The table below lists the maximum gap near the Fermi level and substitution energy of 12 point defects in crystals that contain germanium, all calculated with PBEsol in SIESTA 5.4.2.

| crystal | crystal structure | defect | max. gap near the Fermi level (eV) | substitution energy (eV) |
|---|---|---|---|---|
| K2GeF6 | P-3m1 | Si-doped, cell of 54 atoms | 5.809 | −3.757 |
| Ge3SnSe8 | P-4 | In-doped, cell of 24 atoms | 1.201 | 0.122 |
| Si2GeN4 | Pm | O-doped, cell of 28 atoms | 1.891 | 0.147 |
| Si3Ge5 | Cm | In-doped, cell of 32 atoms | 0.272 | 0.823 |
| Ge4P2BrCl | – | S-doped, sheet, cell of 32 atoms | 1.106 | 1.310 |
| Si3Ge | P-4m2 | Bi-doped, cell of 32 atoms | 0.292 | 1.403 |
| HfGeO4 | Cmmm | B-doped, −0.8% biaxial strain in the (010) plane, cell of 24 atoms | 2.316 | 1.428 |
| Si3Ge4Sn | Pmm2 | C-doped, cell of 32 atoms | 0.212 | 1.507 |
| Ge3Sn3N8 | P-6 | Bi-doped, cell of 28 atoms | 0.288 | 2.656 |
| GeSnO4 | Cmmm | N-doped, cell of 24 atoms | 0.789 | 3.911 |
| Si3Ge3N8 | P-6 | Sb-doped, cell of 28 atoms | 1.340 | 6.603 |
| Si3GeO8 | P-4 | Sb-doped, cell of 24 atoms | 2.627 | 6.678 |

If you compare the maximum gap near the Fermi level with the substitution energy, you will not find any clear pattern here. Of the crystals in the table, Si-doped K2GeF6 has the largest maximum gap near the Fermi level, at 5.809 eV, and C-doped Si3Ge4Sn has the smallest, at 0.212 eV.